The table lists defect formation energy and density of states near the Fermi level for 19 point defects in crystals that contain nickel, all calculated at the PBEsol level with VASP.

| crystal | crystal structure | defect | defect formation energy (eV) | DOS within 0.4 eV of the Fermi level (states/eV per atom) |
|---|---|---|---|---|
| LaNi5 | P6/mmm | La vacancy, cell of 35 atoms | 4.9 | 1.2 |
| CoNi2Si6 | Immm | Co vacancy, cell of 35 atoms | 3.3 | 0.2 |
| ScNi2 | cubic Laves | Sc-on-Ni antisite, cell of 24 atoms | 3.0 | 0.8 |
| NiRuSi | Pm | Si vacancy (site 2 of 4), cell of 23 atoms | 3.0 | 0.8 |
| Co2NiSi6 | P-3m1 | Si vacancy (next to 4 Co), cell of 35 atoms | 2.8 | 0.3 |
| Ti6Ni16Ge7 | Fm-3m | Ge vacancy (site 2 of 2), cell of 28 atoms | 2.5 | 0.7 |
| CoNiGe4 | R-3m | Ge-on-Co antisite, cell of 24 atoms | 2.2 | 0.4 |
| Al4NiCuW2 | P4/mmm | Cu vacancy, cell of 31 atoms | 1.6 | 0.8 |
| Al3NiRu | I4mm | Al-on-Ni antisite, cell of 25 atoms | 1.6 | 0.2 |
| Al5Co2Ni3 | Cmmm | Ni-on-Al antisite (next to 6 Co and 2 Ni), cell of 40 atoms | 1.5 | 0.6 |
| AlNiCu2 | F-43m | Cu vacancy (next to 4 Cu and 4 Ni), cell of 31 atoms | 1.3 | 0.4 |
| CoNi9Pd2 | P4/mmm | Ni vacancy (site 2 of 4), cell of 47 atoms | 1.3 | 1.4 |
| NiIr2Si6 | I4/mmm | Ni-on-Si antisite (next to 2 Ir, 2 Ni and 6 Si), cell of 36 atoms | 1.1 | 0.4 |
| CoNiSi4 | C2/m | Ni-on-Si antisite (next to 1 Co and 3 Ni), cell of 36 atoms | 0.9 | 0.3 |
| NiSe | NiAs type | Se vacancy, cell of 31 atoms | 0.9 | 0.7 |
| Ni4SiGe | Pmn2_1 | Ge-on-Si antisite, cell of 24 atoms | 0.8 | 0.4 |
| AlNiCu | P3m1 | Cu-on-Ni antisite, cell of 27 atoms | 0.3 | 0.5 |
| FeNi3 | Cu3Au type | Ni-on-Fe antisite, cell of 32 atoms | 0.0 | 1.0 |
| Al5NiCu | R3m | Ni-on-Cu antisite, cell of 28 atoms | -0.6 | 0.4 |

At 4.9 eV, the defect formation energy of the La vacancy in LaNi5 is the highest in the set, while the Ni-on-Cu antisite in Al5NiCu sits at the bottom with -0.6 eV. Here the defect formation energy gives no useful hint about the density of states near the Fermi level. The 4 crystals that contain copper have a mean defect formation energy of 0.7 eV. The others average 2.0 eV.

All defects here are neutral, and energies refer to atoms exchanged with the pure elements.